We calculated band gaps for 6 crystals of space group C2/m that contain silicon with PW91, using VASP. The table gives the results. All structures had been relaxed with PBEsol before these calculations. The mean atomic mass column follows directly from each formula and was not calculated.

```
crystal  band gap (eV)  mean atomic mass (u)
SnSiO4           2.742                  35.1
SiGe3O8          2.347                  31.2
NbW3Si8          0.000                  72.4
W3MoSi8          0.000                  72.7
SiGe4            0.392                  63.7
VW3Si8           0.000                  68.9
```

The 3 crystals that contain tungsten have a mean band gap of 0.000 eV, the others one of 1.827 eV. Where the mean atomic mass is higher, the band gap is mostly smaller. The trend does not hold for SnSiO4 and SiGe3O8. With 35.1 u against 31.2 u, the mean atomic mass of SnSiO4 is higher, while its band gap, 2.742 eV against 2.347 eV, is larger.